Band gaps of crystals that contain tin

Below are band gaps for 10 crystals that contain tin. These are calculated values, obtained with WC in Elk. Relaxation of the structures was done earlier with PBE, not with the method used here. Mean atomic mass comes from the chemical formula, not from the calculations.

\begin{tabular}{lrrr}
\hline
crystal & structure & mean atomic mass (u) & band gap (eV) \\
\hline
SnO2 & P4\_2/nmc & 50.24 & 0.664 \\
GeSn & Fmmm & 95.67 & 0.000 \\
SnSb & rock salt & 120.23 & 0.000 \\
AlSn & WC type & 72.85 & 0.000 \\
SnO2 & rutile & 50.24 & 0.637 \\
TiSnO4 & Cmmm & 38.43 & 1.574 \\
Ba2SnO4 & I4/mmm & 65.34 & 2.380 \\
SiGeSn2 & R3m & 84.53 & 0.000 \\
CuSn & CsCl type & 91.13 & 0.000 \\
SiSnC2 & P6\_3mc & 42.70 & 1.057 \\
\hline
\end{tabular}

- A larger band gap tends to go with a lower mean atomic mass. This is a tendency, not a strict rule.
- Ba2SnO4 and SiSnC2 go against this tendency. Ba2SnO4 has the larger band gap of the two (2.380 eV against 1.057 eV). Yet its mean atomic mass is higher: 65.34 u against 42.70 u.
- Splitting the table, the 4 crystals that contain oxygen average 1.314 eV in band gap. The others average 0.176 eV.

Measured band gaps are usually larger than those from WC.